**Data for films with (111) faces: surface energy, work function and density of states near the Fermi level**

Values of surface energy, work function and density of states near the Fermi level are given for 11 films with (111) faces. They were obtained from r2SCAN calculations run in the unnamed code.

\begin{tabular}{lrrrrr}
\hline
crystal & crystal structure & film & surface energy (J/m²) & work function (eV) & DOS within 0.2 eV of the Fermi level (states/eV per atom) \\
\hline
NiSi2(111) & fluorite & 9.3 Å & 1.128 & 4.6 & 0.28 \\
TiGa3(111) & Cu3Au type & 4.5 Å & 0.933 & 4.3 & 0.55 \\
Cu3Au(111) & Cu3Au type & 10.7 Å & 1.327 & 4.9 & 0.35 \\
Th3Y(111) & Cu3Au type & 11.5 Å & 1.004 & 3.6 & 1.24 \\
YSn3(111) & Cu3Au type & 8.1 Å & 0.442 & 4.1 & 0.43 \\
VIr3(111) & Cu3Au type & 8.8 Å & 2.728 & 5.4 & 0.91 \\
MnPt3(111) & Cu3Au type & 11.3 Å & 1.777 & 5.1 & 0.76 \\
YPb3(111) & Cu3Au type & 14.1 Å & 0.418 & 3.7 & 0.55 \\
TiPt3(111) & Cu3Au type & 11.3 Å & 1.883 & 5.3 & 0.43 \\
TiH2(111) & fluorite & 15.3 Å & 1.349 & 4.1 & 0.61 \\
Ir(111) & fcc & 13.3 Å & 2.441 & 5.5 & 1.06 \\
\hline
\end{tabular}

Crystals with a larger work function tend to have a higher surface energy. Counter to this, NiSi2(111) combines a larger work function than TiH2(111) (4.6 eV against 4.1 eV) with a lower surface energy (1.128 J/m² against 1.349 J/m²). No crystal in the table exceeds VIr3(111) in surface energy (2.728 J/m²), and none falls below YPb3(111) (0.418 J/m²). The 3 crystals that contain yttrium have a mean surface energy of 0.621 J/m², the remaining ones 1.696 J/m².